Calculated Poisson's ratio, Young's modulus and band gap of crystals of space group I4_1/amd that contain oxygen

Listed below are 10 crystals of space group I4_1/amd that contain oxygen together with their Poisson's ratio, Young's modulus and band gap. These values were obtained from calculations with PBEsol performed in VASP 6.6.1.

```
crystal,Poisson's ratio,Young's modulus (GPa),band gap (eV)
ZrSiO4,0.3006,264.31,4.69
TaGaO4,0.3470,228.10,3.69
ScPO4,0.2824,217.86,4.68
YPO4,0.3098,167.50,5.96
HfO2,0.3850,136.45,4.39
LaPO4,0.3622,102.75,5.03
CdFe2O4,0.3894,101.36,0.00
CaWO4,0.3464,72.73,4.32
BaCu2O2,0.3700,59.98,1.29
BiO2,0.4173,55.84,0.00
```

Among these crystals, BiO2 had the lowest Young's modulus (55.84 GPa) and ZrSiO4 the highest (264.31 GPa). Crystals with a higher Young's modulus generally had a lower Poisson's ratio. A comparison of HfO2 and CaWO4 gave a contrary result: HfO2 had a higher Young's modulus (136.45 GPa, against 72.73 GPa for CaWO4), but its Poisson's ratio was higher (0.3850, against 0.3464). Another exception involved TaGaO4 and YPO4. Although TaGaO4 had the higher Young's modulus, at 228.10 GPa against 167.50 GPa for YPO4, its Poisson's ratio of 0.3470 was higher than the 0.3098 found for YPO4. In the series ScPO4 217.86 GPa, YPO4 167.50 GPa, LaPO4 102.75 GPa, where a single element was replaced by the next one down its group, the Young's modulus fell at each step.

Band gaps calculated with PBEsol are usually smaller than measured ones.